Computed values for crystals of space group P4/mmm that contain aluminium: volume per atom and density

The volume per atom and density of 10 crystals of space group P4/mmm that contain aluminium are shown below. They were computed with SIESTA at the AM05 level. The mean atomic mass was not computed in the calculations. It is derived from the formula.

```
crystal	volume per atom (Å³)	mean atomic mass (u)	density (g/cm³)
Al2Cu	15.90	39.2	4.090
TiTa2Al	16.62	109.2	10.906
TiAl	15.85	37.4	3.922
NbAlCo2	12.47	59.4	7.916
Ta3AlRu2	15.96	128.7	13.388
AlNi	11.78	42.8	6.040
NbAl2Ni4Mo	12.75	59.7	7.776
ZnAlRh2	13.09	74.5	9.455
ScAlN2	9.97	25.0	4.163
SrAl2SnO6	10.39	35.6	5.696
```

Most crystals with a higher mean atomic mass also show a higher density. The tendency does not hold for Al2Cu and SrAl2SnO6. The mean atomic mass of Al2Cu is higher: 39.2 u against 35.6 u. But its density is lower: 4.090 g/cm³ against 5.696 g/cm³. The atoms of Al2Cu are heavier than those of SrAl2SnO6, yet Al2Cu is less dense. The reason is their volume. Each atom of Al2Cu takes up 15.90 Å³, against 10.39 Å³ for SrAl2SnO6. Density is mean atomic mass divided by volume per atom, so the larger volume outweighs the higher mass. Of the crystals in the table, Ta3AlRu2 has the highest density, at 13.388 g/cm³. TiAl has the lowest, at 3.922 g/cm³.